**Crystals of space group Pm-3m compared by density, elastic constant C11, mean nearest-neighbour distance and Young's modulus**

Below, density, elastic constant C11, mean nearest-neighbour distance and Young's modulus for 13 crystals of space group Pm-3m. All of it was calculated in VASP 6.6.1 at the PBE level.

| crystal | density (g/cm³) | C11 (GPa) | mean nearest-neighbour distance (Å) | Young's modulus (GPa) |
|---|---|---|---|---|
| Ga3AlN4 | 6.43 | 335 | 2.1134 | 371.68 |
| Bi | 9.86 | 119 | 3.2768 | 44.93 |
| Na3TlTe3 | 4.33 | 44 | 3.1561 | 15.04 |
| Nb3AlN4 | 7.15 | 564 | 2.1897 | 202.43 |
| Sc3SnB | 4.35 | 195 | 2.5210 | 162.38 |
| TlMo3N | 11.35 | 443 | 2.2734 | 303.28 |
| Ca3AsN | 3.20 | 138 | 2.5827 | 121.03 |
| Y4PSe3 | 5.48 | 197 | 2.8692 | 112.20 |
| TiO | 4.68 | 282 | 2.0409 | 137.42 |
| Nb4C3N | 7.86 | 668 | 2.2331 | 484.13 |
| Na3SI | 2.51 | 43 | 2.8800 | 28.34 |
| Ca3SbN | 3.67 | 122 | 2.6385 | 114.82 |
| ScGa3N4 | 6.22 | 309 | 2.1795 | 318.69 |

Crystals with a higher elastic constant C11 tend to have a higher Young's modulus as well, though not in every case. Compare Nb3AlN4 and Ga3AlN4. The elastic constant C11 of Nb3AlN4 is higher (564 GPa against 335 GPa), but its Young's modulus is lower (202.43 GPa against 371.68 GPa). A further case that does not fit is Y4PSe3 against Ca3AsN. Here Y4PSe3 has the higher elastic constant C11, 197 GPa to 138 GPa, but its Young's modulus is lower, 112.20 GPa to 121.03 GPa.